Here you will find calculated values of the substitution energy, change in volume per atom and distance to the site's neighbours for 6 point defects in crystals that contain beryllium. The calculations were done with SevenNet-l3i5 in SevenNet.

| crystal | crystal structure | defect | substitution energy (eV) | change in volume (%) | mean distance to neighbours (Å) |
|---|---|---|---|---|---|
| BeCdTeSe | P3m1 | Bi-doped, cell of 36 atoms | 2.39 | 1.49 | 2.53 |
| BeSe | zinc blende | As-doped, cell of 54 atoms | 1.56 | 0.07 | 2.26 |
| BeCo | CsCl type | Ga-doped, cell of 32 atoms | 0.58 | 3.09 | 2.34 |
| Be2Cu | cubic Laves | Zn-doped, cell of 24 atoms | 0.42 | 0.63 | 2.56 |
| TaBe2 | cubic Laves | Cu-doped, cell of 24 atoms | -0.07 | -2.21 | 2.74 |
| LiBeAs | P4/nmm | P-doped, cell of 24 atoms | -0.36 | -1.10 | 2.20 |

Crystals with a higher substitution energy mostly have a larger change in volume per atom as well, though not in every case. Compare Bi-doped BeCdTeSe with Ga-doped BeCo. Although Bi-doped BeCdTeSe has the higher substitution energy (2.39 eV, against 0.58 eV for Ga-doped BeCo), its change in volume per atom of 1.49 % is smaller than the 3.09 % of Ga-doped BeCo. Of all crystals in the table, Ga-doped BeCo has the largest change in volume per atom (3.09 %) and Cu-doped TaBe2 the smallest (-2.21 %).

For all defects, the charge is zero and the energy is based on exchanging atoms with the pure elements.